### Outward shift of the neighbours and defect formation energy computed for point defects in crystals that contain tungsten

For 9 point defects in crystals that contain tungsten, the table gives the outward shift of the neighbours and defect formation energy as calculated in VASP at the r2SCAN+D3(BJ) level.

```
crystal     crystal structure                                      defect  mean outward shift of neighbours (Å)  defect formation energy (eV)
TiWSe2S2                P-6m2                 S vacancy, cell of 23 atoms                                  0.26                          1.50
W3MoTe4S4                  Pm   S vacancy (site 1 of 4), cell of 23 atoms                                  0.10                          2.43
WMoSeS3                  P3m1  Mo vacancy (next to 6 S), cell of 35 atoms                                  0.08                          7.10
WMo3Se4S4                P3m1  Mo vacancy (site 3 of 3), cell of 35 atoms                                  0.04                          6.04
W2Mo2Se3S5               P3m1  Mo vacancy (site 2 of 2), cell of 35 atoms                                  0.03                          6.07
TaWSe2S2                 P3m1          Ta-on-W antisite, cell of 24 atoms                                  0.02                         -0.95
WMo3Se8                 P-6m2  Mo vacancy (site 1 of 2), cell of 35 atoms                                  0.01                          5.73
WMoTeSe3                 P3m1                 W vacancy, cell of 23 atoms                                  0.00                          4.88
WMo3S8                   Pmm2   S vacancy (site 1 of 4), cell of 23 atoms                                 -0.04                          3.50
```

Of all entries, the Mo vacancy in WMoSeS3 has the highest defect formation energy (7.10 eV) and the Ta-on-W antisite in TaWSe2S2 the lowest defect formation energy (-0.95 eV). In this table the defect formation energy and the outward shift of the neighbours show no clear relation. Each defect is neutral, and its energy is taken relative to the pure elements, with which atoms are exchanged.